For 11 crystals that contain tellurium we calculated the density, formation energy and mean nearest-neighbour distance with MACE-MPA-0 in MACE, and the table collects those values. You get the mean atomic mass straight from the formula, so it isn't a calculated result.

| crystal | structure | density (g/cm³) | mean atomic mass (u) | formation energy (eV/atom) | mean nearest-neighbour distance (Å) |
|---|---|---|---|---|---|
| TeSe3 | Fmmm | 5.90 | 91.13 | 0.12 | 2.90 |
| AgAuTe4 | P2/c | 7.62 | 135.87 | -0.10 | 2.74 |
| Hg3TeSeS | P3m1 | 7.31 | 140.07 | -0.16 | 2.70 |
| Al2TeC | I-42d | 4.28 | 48.39 | -0.16 | 2.18 |
| Cr2Te3 | R-3 | 6.28 | 97.36 | -0.23 | 2.74 |
| Ge6Sn2TeSe7 | Pm | 5.51 | 84.60 | -0.25 | 2.71 |
| HgCdTe2 | P6_3mc | 6.39 | 142.05 | -0.34 | 2.88 |
| SnPb3Te2S2 | P4/mmm | 7.07 | 132.45 | -0.38 | 3.12 |
| Sc2Ge2Te4Se | Cm | 5.38 | 91.62 | -0.73 | 2.81 |
| Na2Te | P6_3/mmc | 3.42 | 57.86 | -0.88 | 3.17 |
| Bi4TeSO4 | P4/nmm | 9.13 | 105.96 | -1.06 | 2.53 |

For mean nearest-neighbour distance and formation energy, there's no clear pattern across the table.